## Crystals of space group P-6m2: calculated degree of spin polarisation near the Fermi level, formation energy and density of states near the Fermi level

Here we compare 11 crystals of space group P-6m2 in terms of their degree of spin polarisation near the Fermi level, formation energy and density of states near the Fermi level. The values were computed with r2SCAN, using GPAW 26.7.0.

```
crystal    degree of spin polarisation (%)  formation energy (eV/atom)  DOS within 0.2 eV of the Fermi level (states/eV per atom)
In2CuGeO6                             48.8                       −1.43                                                        0.1
Mn4AsC2Cl                             10.8                       −0.18                                                        0.3
NiCu9                                 11.5                        0.02                                                        0.4
NiAg9                                 26.5                        0.09                                                        0.4
Fe4AsC2Cl                             36.1                        0.25                                                        0.5
Cs2TiPCl                              83.6                       −1.00                                                        0.5
NbCrN2                                83.0                       −0.76                                                        0.6
Co6NiPt                               53.1                       −0.07                                                        0.6
Co6NiIr                               57.6                       −0.01                                                        0.8
Fe9Ni                                 74.3                        0.14                                                        1.0
TaAlCo6                               71.4                       −0.06                                                        1.1
```

The degree of spin polarisation near the Fermi level is highest for Cs2TiPCl (83.6 %) and lowest for Mn4AsC2Cl (10.8 %). Crystals with a higher degree of spin polarisation near the Fermi level mostly show a higher density of states near the Fermi level too, even if a few do not follow this pattern. Compare Cs2TiPCl with Co6NiIr. Although Cs2TiPCl has the higher degree of spin polarisation near the Fermi level (83.6 % versus 57.6 %), its density of states near the Fermi level of 0.5 states/eV per atom is lower than that of Co6NiIr, which is 0.8 states/eV per atom. For In2CuGeO6 and NiCu9, the degree of spin polarisation near the Fermi level values are 48.8 % and 11.5 %, respectively, so In2CuGeO6 has the higher degree of spin polarisation near the Fermi level. Its density of states near the Fermi level of 0.1 states/eV per atom is nevertheless lower than the 0.4 states/eV per atom of NiCu9, which again goes against the tendency.

Calculations of this kind do not tell us whether all of these crystals can be made, and some of them exist only on paper.